The data set covers 13 films with (11-20) faces. For each of them the table gives the work function and density of states near the Fermi level, calculated with r2SCAN in VASP 6.6.1. The structures used here had already been relaxed with PBE.

| crystal | crystal structure | film | work function (eV) | DOS within 0.2 eV of the Fermi level (states/eV per atom) |
|---|---|---|---|---|
| NaCuAs(11-20) | P6_3/mmc | 6.1 Å | 4.3 | 1.20 |
| RuMo(11-20) | WC type | 8.3 Å | 4.2 | 0.94 |
| Ru2N(11-20) | R-3m | 5.5 Å | 5.6 | 0.79 |
| CoAuAs2(11-20) | P-3m1 | 5.8 Å | 5.0 | 0.78 |
| TaWN2(11-20) | P-6m2 | 4.4 Å | 4.0 | 0.73 |
| TaNbN2(11-20) | P-6m2 | 7.4 Å | 4.4 | 0.49 |
| ZrTiN2(11-20) | P-6m2 | 9.2 Å | 3.7 | 0.45 |
| Al4CuRu(11-20) | R-3m | 8.2 Å | 4.5 | 0.44 |
| CuAuSnBi(11-20) | P3m1 | 8.9 Å | 4.5 | 0.42 |
| HfMoN2(11-20) | P-6m2 | 7.3 Å | 3.1 | 0.33 |
| VB2(11-20) | – | 8 Å, V at the surface | 5.2 | 0.33 |
| BaSi2(11-20) | CdI2 type | 8.2 Å | 3.1 | 0.32 |
| Sb(11-20) | R-3m | 4.4 Å | 4.5 | 0.28 |

Knowing the work function of a crystal in this table tells little about its density of states near the Fermi level. In this table NaCuAs(11-20) reaches the highest density of states near the Fermi level, 1.20 states/eV per atom, while Sb(11-20) has the lowest density of states near the Fermi level, 0.28 states/eV per atom.